Table of formation energy, lattice parameter a and density for crystals of space group I4/mmm that contain phosphorus

Below you'll find 6 crystals of space group I4/mmm that contain phosphorus with their formation energy, lattice parameter a and density. These are calculated values. The method was LDA, run in Quantum ESPRESSO 7.5.

| crystal | formation energy (eV/atom) | a (Å) | density (g/cm³) |
|---|---|---|---|
| Ti2Ta2PN3 | −1.276 | 4.437 | 9.99 |
| Ti2Ta2P3N | −0.907 | 4.784 | 8.33 |
| LaNi2P2 | −1.091 | 3.934 | 7.24 |
| CaRh2P2 | −1.085 | 3.951 | 6.84 |
| YNi2P2 | −1.154 | 3.799 | 6.69 |
| CaNi2P2 | −0.990 | 3.822 | 5.44 |

Crystals with a larger lattice parameter a mostly have a higher density as well. It is a tendency, not a strict rule. Against this, Ti2Ta2P3N has a larger lattice parameter a than Ti2Ta2PN3 (4.784 Å against 4.437 Å). Its density, 8.33 g/cm³, is lower than that of Ti2Ta2PN3, 9.99 g/cm³. Averaged over the 3 crystals that contain nickel, the lattice parameter a is 3.852 Å. For the rest it is 4.391 Å.